**Calculated density of states near the Fermi level and mean nearest-neighbour distance of films with (001) faces that contain titanium**

We calculate the density of states near the Fermi level and mean nearest-neighbour distance of 10 films with (001) faces that contain titanium with PBEsol, using VASP 6.6.1, and collect the results in the table below.

```
crystal          crystal structure                    film  DOS within 0.2 eV of the Fermi level (states/eV per atom)  mean nearest-neighbour distance (Å)
Ti2NbN3(001)                I4/mmm                   6.4 Å                                                        0.3                                 2.08
Hf2Ti3N5(001)                 Immm                   7.6 Å                                                        0.6                                 2.10
Hf3Ti2Si10(001)                  –  9 Å, Ti at the surface                                                        0.4                                 2.49
TiSe(001)                     Pnma                   9.3 Å                                                        1.4                                 2.49
TiCuSi(001)                      –  9 Å, Si at the surface                                                        0.7                                 2.53
TiCu2(001)                    Cmcm                  10.9 Å                                                        0.7                                 2.54
HfTiSi4(001)                     –  8 Å, Hf at the surface                                                        0.5                                 2.56
TiW4(001)                     C2/m                   8.2 Å                                                        0.9                                 2.59
TiPt(001)                     Pmma                   4.8 Å                                                        0.8                                 2.63
Ti(001)                        fcc                   6.1 Å                                                        2.2                                 2.76
```

Of all crystals listed, Ti(001) shows the largest mean nearest-neighbour distance, at 2.76 Å, while Ti2NbN3(001) shows the smallest, at 2.08 Å. The density of states near the Fermi level and the mean nearest-neighbour distance follow a common tendency, with a higher density of states near the Fermi level generally going with a larger mean nearest-neighbour distance. TiSe(001) departs from this trend: its density of states near the Fermi level is higher than that of HfTiSi4(001) (1.4 states/eV per atom against 0.5 states/eV per atom), yet its mean nearest-neighbour distance is smaller (2.49 Å against 2.56 Å).